### Computed shear modulus and formation energy of crystals of space group P-1

We calculated the shear modulus and formation energy of 14 crystals of space group P-1 with MACE-MPA-0 in MACE, and the table collects the results.

```
crystal        shear modulus (GPa)  formation energy (eV/atom)
HfSi2GeO8                    144.0                     -2.6791
LuGaAg2O4                     40.5                     -1.8877
CoCuP4                        49.6                     -0.2062
Li4SnO4                       40.3                     -1.9403
TiSi2GeO8                    157.2                     -2.5971
ZrSi2GeO8                    134.3                     -2.6057
CoCuAs2P2                     44.8                     -0.1244
Sr2ZrHfP4                     49.0                     -1.0542
BiSbAs2O10                    28.8                     -1.2458
PdPtAs4                       44.6                     -0.3135
MgGe2O5                       78.9                     -2.0804
Sc2Al4GaInO12                 63.7                     -2.7760
Al2AgAu                       31.7                     -0.2224
ZnAl3In                       12.5                      0.1076
```

- TiSi2GeO8 has the highest shear modulus in the table, 157.2 GPa, and ZnAl3In the lowest, 12.5 GPa.
- Comparing any two crystals, the one with the higher shear modulus usually has the lower formation energy.
- The tendency does not hold for CoCuP4 and Li4SnO4. Although CoCuP4 has the higher shear modulus, 49.6 GPa compared with 40.3 GPa, its formation energy of -0.2062 eV/atom is higher than the -1.9403 eV/atom of Li4SnO4.
- Averaged over the 3 crystals that contain silicon, the shear modulus is 145.2 GPa. For the remaining crystals the mean is 44.0 GPa.
- One element descends its group in the series TiSi2GeO8 157.2 GPa, ZrSi2GeO8 134.3 GPa, HfSi2GeO8 144.0 GPa, yet the shear modulus goes up and down rather than steadily one way.